Table of minimum direct gap and effective electron mass for sheets that contain selenium

For 6 sheets that contain selenium, the minimum direct gap and effective electron mass given below were calculated with PBEsol using GPAW. Before these calculations, the structures had been relaxed using r2SCAN+D3(BJ).

```
crystal	form	minimum direct gap (eV)	electron mass (mₑ)
GaInTeSe	single layer	1.704	0.145
Hf3SeS5	single layer	1.679	0.406
Mo4Se7S	single layer	1.467	0.514
MoSe2	single layer	1.452	0.505
MoTeSe	2 layers	1.213	0.604
BiSbTeSe2	single layer	1.173	0.098
```

GaInTeSe shows the largest minimum direct gap in the table (1.704 eV), while BiSbTeSe2 shows the smallest minimum direct gap (1.173 eV). Knowing the minimum direct gap of one of these crystals gives little indication of its effective electron mass.